Table of density of states near the Fermi level, lattice parameter b and lattice parameter a, crystals of space group C2/m that contain tin

The table lists density of states near the Fermi level, lattice parameter b and lattice parameter a for 9 crystals of space group C2/m that contain tin, calculated with optB88-vdW in SIESTA 5.4.2.

```
crystal,DOS within 0.2 eV of the Fermi level (states/eV per atom),b (Å),a (Å)
Na6ZnSn2,0.106,5.44,10.0422
In3Ag2Sn,0.449,4.56,10.2506
CuAu3Sn4,0.354,4.40,13.3770
Cd3Ag2Sn,0.329,4.33,9.7645
Ag2Pd3Sn,0.347,4.30,8.5457
Ni3Sn2Bi2,0.534,4.16,12.7046
In2Ni3Sn2,0.484,4.14,12.3678
Ni3Sn4,0.465,4.12,12.3621
Ni3Sn2Sb2,0.459,4.10,12.4301
```

As a rule, the density of states near the Fermi level is lower in crystals whose lattice parameter b is larger. Ni3Sn2Bi2 and Ni3Sn2Sb2 break the pattern. Lattice parameter b: 4.16 Å for Ni3Sn2Bi2, 4.10 Å for Ni3Sn2Sb2. Density of states near the Fermi level: 0.534 states/eV per atom for Ni3Sn2Bi2, 0.459 states/eV per atom for Ni3Sn2Sb2, so the density of states near the Fermi level of Ni3Sn2Bi2 is higher. The same break in the trend shows for In3Ag2Sn and Cd3Ag2Sn. The lattice parameter b of In3Ag2Sn is larger, 4.56 Å against 4.33 Å, while its density of states near the Fermi level (0.449 states/eV per atom) is higher than that of Cd3Ag2Sn (0.329 states/eV per atom). Of all entries, Ni3Sn2Bi2 shows the highest density of states near the Fermi level (0.534 states/eV per atom) and Na6ZnSn2 the lowest (0.106 states/eV per atom). Averaged over the 4 crystals that contain nickel, density of states near the Fermi level is 0.486 states/eV per atom. Over the remaining crystals it is 0.317 states/eV per atom.